## Crystals that contain zirconium: mean nearest-neighbour distance and formation energy

The table lists the mean nearest-neighbour distance and formation energy of 13 crystals that contain zirconium, calculated with PET-OMat-S in UPET 0.3.1.

| crystal | structure | mean nearest-neighbour distance (Å) | formation energy (eV/atom) |
|---|---|---|---|
| Zr6NiGe2 | P-62m | 2.766 | -0.59 |
| BaZrS3 | P3m1 | 2.693 | -1.59 |
| ZrHfSi4 | F222 | 2.651 | -0.51 |
| ZrInCdNi2 | Cmmm | 2.638 | -0.22 |
| ZrSnSe2S2 | Cmmm | 2.605 | -0.76 |
| ZrTi2VSi6Ge2 | C222 | 2.581 | -0.46 |
| ZrNi3 | P6_3/mmc | 2.529 | -0.47 |
| ZrTi3Si4 | Pm | 2.518 | -0.79 |
| Zr2AlC | P6_3/mmc | 2.487 | -0.70 |
| ZrTaN | P4/nmm | 2.230 | -0.79 |
| ZrHf2TiN4 | Cmmm | 2.221 | -1.79 |
| ZrHfH4 | C2/m | 2.051 | -0.55 |
| ZrHfSi8C10 | Cm | 1.918 | -0.13 |

Of all entries, ZrHfSi8C10 has the highest formation energy (-0.13 eV/atom) and ZrHf2TiN4 the lowest (-1.79 eV/atom). Here the mean nearest-neighbour distance shows no consistent relation to the formation energy.